Tabulated Fermi velocity and lattice parameter a for crystals of space group P3m1

Here we turn to 6 crystals of space group P3m1. Their Fermi velocity and lattice parameter a, as listed in the table, come from calculations with PBE+D3(BJ) performed in GPAW.

| crystal | mean Fermi velocity (×10⁵ m/s) | a (Å) |
|---|---|---|
| Be2BiBr | 3.04 | 4.051 |
| NbPI | 2.87 | 3.536 |
| VTeSe | 3.12 | 3.425 |
| TiSeS | 3.66 | 3.417 |
| NbBiCl | 4.25 | 3.234 |
| VAsCl | 1.48 | 3.187 |

Ordering the crystals by Fermi velocity does not bring any clear order into their values of lattice parameter a. The largest lattice parameter a in the table, 4.051 Å, belongs to Be2BiBr, whereas VAsCl has the smallest, 3.187 Å.